Calculations with CHGNet 0.3.0, carried out in the chgnet package, yielded the elastic constant C44, volume per atom, transverse speed of sound and maximum zone-centre phonon frequency without LO shift of the 9 crystals that contain zirconium shown in the table.

| crystal | structure | C44 (GPa) | volume per atom (Å³) | transverse speed of sound (km/s) | max. phonon at Γ, no LO shift (cm⁻¹) |
|---|---|---|---|---|---|
| BaZrO3 | cubic perovskite | 53.9 | 15.403 | 3.4 | 467.7 |
| PbZrO3 | cubic perovskite | 28.5 | 14.934 | 2.3 | 440.4 |
| Sr3Zr2HfO9 | P4/mmm | 49.8 | 14.610 | 3.4 | 783.8 |
| KZr2BiO6 | P4/mmm | 46.3 | 14.509 | 3.0 | 715.1 |
| Sr2ZrMnO6 | P4/mmm | 50.7 | 13.333 | 3.5 | 620.5 |
| BaZrFe2O6 | R3 | 19.2 | 12.993 | 2.5 | 637.0 |
| ZrFe2PbO6 | R3 | 28.6 | 12.614 | 2.2 | 625.9 |
| ZrN | rock salt | 45.3 | 12.284 | 2.6 | 247.7 |
| ZrHfGeO6 | P3m1 | 145.1 | 10.602 | 3.0 | 605.6 |

The elastic constant C44 ranges from 19.2 GPa for BaZrFe2O6 to 145.1 GPa for ZrHfGeO6. A higher elastic constant C44 is in general accompanied by a higher transverse speed of sound. The tendency is not followed by ZrFe2PbO6 and BaZrFe2O6. Although the elastic constant C44 of ZrFe2PbO6 is higher (28.6 GPa against 19.2 GPa), its transverse speed of sound is lower than that of BaZrFe2O6 (2.2 km/s against 2.5 km/s).